# Results for crystals that contain fluorine: volume per atom and band gap

We calculate the volume per atom and band gap of 10 crystals that contain fluorine with PBE, using Quantum ESPRESSO, and collect the results in the table below.

| crystal | volume per atom (Å³) | band gap (eV) |
|---|---|---|
| CsNaF2 (P4/mmm) | 22.8 | 4.0 |
| CsCaLiF4 (P4/mmm) | 21.0 | 4.5 |
| YF3 (ReO3 type) | 21.0 | 7.2 |
| BaAgF3 (cubic perovskite) | 19.2 | 0.3 |
| LuF3 (ReO3 type) | 18.8 | 7.3 |
| ZrNbF6 (Fm-3m) | 18.3 | 0.0 |
| CdF2 (rutile) | 16.1 | 2.8 |
| InH2F (P4/mmm) | 15.6 | 0.0 |
| CuAgF2 (P4/mmm) | 14.1 | 0.0 |
| LiPtF6 (R-3) | 13.5 | 0.0 |

The volume per atom spans from 13.5 Å³ for LiPtF6 to 22.8 Å³ for CsNaF2. The volume per atom and the band gap tend to move together: where the volume per atom is larger, the band gap is usually larger too. A comparison of CsNaF2 and LuF3 runs against this tendency. CsNaF2 has the larger volume per atom of the two (22.8 Å³ against 18.8 Å³), while its band gap (4.0 eV) is smaller than that of LuF3 (7.3 eV).